Results for point defects in crystals that contain aluminium: change in volume per atom and distance to the site's neighbours

We calculated the change in volume per atom and distance to the site's neighbours of 12 point defects in crystals that contain aluminium with GFN1-xTB, using tblite 0.8.0, and collect the values below.

| crystal | crystal structure | defect | change in volume (%) | mean distance to neighbours (Å) |
|---|---|---|---|---|
| Al5GaP6 | C222 | Se-doped, cell of 24 atoms | 3.1 | 2.53 |
| Al5AsP4 | R3m | 20% Ge | 1.8 | 2.42 |
| Al2AsP | P-4m2 | S-doped, cell of 32 atoms | 1.8 | 2.42 |
| AlGa4As5 | I-4 | S-doped, cell of 30 atoms | 1.5 | 2.52 |
| Al2GaAs2P | P3m1 | S-doped, cell of 24 atoms | 1.4 | 2.39 |
| Al3AsP2 | Imm2 | 11.1% S | 1.0 | 2.43 |
| AlGaIn2As4 | R3m | Hg-doped, cell of 32 atoms | 0.9 | 2.63 |
| Al2Ga2SbAs3 | Pmm2 | Se-doped, cell of 32 atoms | 0.7 | 2.53 |
| Al3BAs4 | R3m | Ga-doped, cell of 32 atoms | 0.7 | 2.43 |
| Al5B2As5P2 | R3m | In-doped, cell of 42 atoms | 0.5 | 2.60 |
| AlP | wurtzite | 5.56% Sn | 0.1 | 2.66 |
| Al8As5P3 | Cm | C-doped, cell of 32 atoms | −3.0 | 2.08 |

No crystal in the table exceeds the distance to the site's neighbours of AlP with 5.56% Sn, and none falls below that of C-doped Al8As5P3. In these data, the distance to the site's neighbours does not follow the change in volume per atom in any clear way.